Each of the 13 crystals of space group Immm in the table was calculated with SevenNet-l3i5 in SevenNet, and the columns give the resulting Poisson's ratio, Young's modulus, Debye temperature and maximum zone-centre phonon frequency without LO shift.

```
crystal      Poisson's ratio  Young's modulus (GPa)  elastic Debye temperature (K)  max. phonon at Γ, no LO shift (cm⁻¹)
CoMo3                   0.42                    121                         288.06                                   222
Co2Ni3Si10              0.41                     89                         364.86                                   418
AlMo3                   0.39                    143                         333.44                                   280
Zr2NbO6                 0.37                    214                         536.80                                   576
Al6NiRh2Ru3             0.36                    177                         414.43                                   350
Hf3WO8                  0.35                    181                         386.94                                   722
Zr2MoN3                 0.34                    246                         512.64                                   501
Ti2NbWO8                0.34                    192                         511.46                                   680
Zr2ZnNiGe2              0.33                    127                         329.67                                   269
Zr2Hf3N5                0.30                    314                         483.30                                   508
WSi3O8                  0.29                    300                         699.72                                   942
Hf3CN2                  0.26                    340                         459.75                                   616
YCr2B6                  0.26                    323                         786.10                                   975
```

Crystals with a higher Young's modulus mostly have a lower Poisson's ratio, though not without exception. Zr2NbO6 has a higher Young's modulus than Zr2ZnNiGe2 (214 GPa against 127 GPa), yet its Poisson's ratio is higher: 0.37 against 0.33.

The highest Young's modulus in the table belongs to Hf3CN2 (340 GPa), the lowest to Co2Ni3Si10 (89 GPa). Averaged over the 3 crystals that contain nitrogen, the Young's modulus is 300 GPa, compared with 187 GPa for the rest.